For 13 crystals that contain zinc I calculated band gap and effective electron mass with PBEsol+D3. The runs were done in SIESTA, and the results are in the table. Mean atomic mass comes from the formula alone, not from the calculations.

| crystal | structure | band gap (eV) | electron mass (mₑ) | mean atomic mass (u) |
|---|---|---|---|---|
| ZnCd4HgTe6 | Pm | 0.60 | 0.05 | 123 |
| Zn2HgTe2Se | I-4m2 | 0.37 | 0.04 | 111 |
| Zn2TeSe | Pmn2_1 | 0.96 | 0.09 | 84 |
| MgZn4SeS4 | R3m | 1.87 | 0.17 | 49 |
| MgZn2CdO4 | Ima2 | 0.95 | 0.19 | 41 |
| MgZn2CdO4 | P1 | 0.82 | 0.18 | 41 |
| Zn4TeS3 | P3m1 | 0.41 | 0.15 | 61 |
| MgZnI4 | P2/m | 2.12 | 0.46 | 100 |
| Mg3Zn3SeO5 | R32 | 0.90 | 0.18 | 36 |
| ZnSiN2 | Pna2_1 | 3.64 | 0.32 | 30 |
| ZnCd2Te3 | Pm | 0.93 | 0.07 | 112 |
| Zn5Te4Se | I-4 | 1.36 | 0.09 | 92 |
| Zn3Te2S | I-4m2 | 1.32 | 0.12 | 81 |

Of all entries, MgZnI4 has the largest effective electron mass, at 0.46 mₑ. Zn2HgTe2Se has the smallest, at 0.04 mₑ. As effective electron mass goes up, mean atomic mass mostly goes down: entries with a larger effective electron mass usually show a lower mean atomic mass. Compare MgZnI4 with MgZn4SeS4: effective electron mass 0.46 mₑ against 0.17 mₑ, so MgZnI4 has the larger effective electron mass. Its mean atomic mass, 100 u, is still higher than the 49 u of MgZn4SeS4. The 7 crystals that contain tellurium have a mean effective electron mass of 0.09 mₑ, the rest a mean of 0.25 mₑ.